### Calculated volume per atom, band gap and density for crystals that contain scandium

What follows is a table of volume per atom, band gap and density for 18 crystals that contain scandium, computed with LAK in VASP 6.6.1.

```
crystal,volume per atom (Å³),band gap (eV),density (g/cm³)
ScHf5 (P-62m),23.6,0.0,11.009
ScAl2Ga3N6 (P31m),11.8,3.5,4.617
ScTa5 (P-62m),20.1,0.0,13.059
Sc3AlC (Pm-3m),18.6,0.0,3.103
ScGa3 (Cu3Au type),17.7,0.0,5.965
ScAl3 (Cu3Au type),17.2,0.0,3.036
ScAlN2 (P3m1),12.6,3.6,3.283
ScAlN2 (R3m),12.7,3.6,3.267
Sc2InN3 (C2/m),12.1,1.8,5.632
ScGaN2 (P3m1),13.3,2.7,4.441
YSc2N3 (C2/m),12.8,0.7,4.775
YSc2AlO6 (R3),11.5,5.1,4.362
Sc3TlC (Pm-3m),19.3,0.0,6.057
ScN (zinc blende),14.9,2.9,3.276
ScTi5 (P-62m),19.1,0.0,4.128
ScTaO4 (P-4m2),10.8,3.2,7.397
ScN (WC type),12.0,0.4,4.077
Sc2AlInN4 (Cmmm),11.2,1.6,5.329
```

On the whole, the band gap goes down as the volume per atom goes up: where the volume per atom is larger, the band gap is mostly smaller. Compare ScAlN2 (R3m) with Sc2AlInN4: the volume per atom is 12.7 Å³ for ScAlN2 (R3m) and 11.2 Å³ for Sc2AlInN4, so ScAlN2 (R3m) has the larger volume per atom. Even so, its band gap of 3.6 eV is larger than the 1.6 eV of Sc2AlInN4. The volume per atom is almost identical for ScAl2Ga3N6 and ScN (WC type), at 11.8 Å³ and 12.0 Å³. Their band gap is not: 3.5 eV for ScAl2Ga3N6 and 0.4 eV for ScN (WC type).